## Elastic constant C11, transverse speed of sound and lattice parameter a for crystals of space group R-3m

This table holds elastic constant C11, transverse speed of sound and lattice parameter a of 6 crystals of space group R-3m, all worked out by calculation in CP2K with PBE.

\begin{tabular}{lrrr}
\hline
crystal & C11 (GPa) & transverse speed of sound (km/s) & a (Å) \\
\hline
NaScF4 & 113 & 3.04 & 3.782 \\
Ta2CS & 339 & 2.81 & 3.267 \\
LiSbS2 & 98 & 2.70 & 3.914 \\
LiAsSe2 & 102 & 2.51 & 3.876 \\
BaSrF4 & 91 & 2.49 & 4.325 \\
CaPbF4 & 98 & 2.21 & 4.103 \\
\hline
\end{tabular}

- Crystals with a higher transverse speed of sound mostly have a smaller lattice parameter a.
- NaScF4 and Ta2CS are an exception. The transverse speed of sound of NaScF4, 3.04 km/s, exceeds that of Ta2CS, 2.81 km/s, yet the lattice parameter a of NaScF4 is larger: 3.782 Å against 3.267 Å.
- The transverse speed of sound ranges from 2.21 km/s for CaPbF4 to 3.04 km/s for NaScF4.